The table lists the change in volume per atom, substitution energy, density of states near the Fermi level and distance to the site's neighbours of 9 point defects in crystals that contain gold. All values were calculated with PBEsol in the unnamed code.

```
crystal,crystal structure,defect,change in volume (%),substitution energy (eV),DOS within 0.4 eV of the Fermi level (states/eV per atom),mean distance to neighbours (Å)
ThAl2Au2,P4/nmm,"Cu-doped, cell of 30 atoms",-0.959,0.927,0.422,2.4438
TiAu,P4/nmm,"Cu-doped, cell of 32 atoms",-0.887,0.713,0.592,2.9258
AuPt,WC type,"Li-doped, cell of 36 atoms",-0.845,-1.754,0.570,2.7855
AuSn,NiAs type,"Pt-doped, cell of 32 atoms",-0.719,-0.678,0.340,2.7776
CuAu2Sn3,P-3m1,"As-doped, cell of 36 atoms",-0.663,0.577,0.342,2.6988
In2AuSn2,C222,"Ag-doped, cell of 30 atoms",0.142,0.564,0.412,2.8670
Ti2CuAuSi4,P-4m2,"Hf-doped, cell of 32 atoms",1.275,-0.013,0.435,2.8069
AlAu4,R-3m,"In-doped, cell of 35 atoms",1.293,1.028,0.310,2.8967
CaAu2Ge2,I4/mmm,"Sb-doped, cell of 25 atoms",2.282,0.196,0.299,2.7828
```

The range of change in volume per atom runs from −0.959 % for Cu-doped ThAl2Au2 up to 2.282 % for Sb-doped CaAu2Ge2. The density of states near the Fermi level mostly goes down as the change in volume per atom goes up. Hf-doped Ti2CuAuSi4 and Pt-doped AuSn go against this. Hf-doped Ti2CuAuSi4 has the larger change in volume per atom (1.275 % against −0.719 %), yet its density of states near the Fermi level is higher (0.435 states/eV per atom against 0.340 states/eV per atom). Hf-doped Ti2CuAuSi4 and In-doped AlAu4 have nearly the same change in volume per atom (1.275 % and 1.293 %) but clearly different density of states near the Fermi level (0.435 states/eV per atom and 0.310 states/eV per atom).

Each defect is neutral, and any atom that is added or removed comes from or goes to the pure element.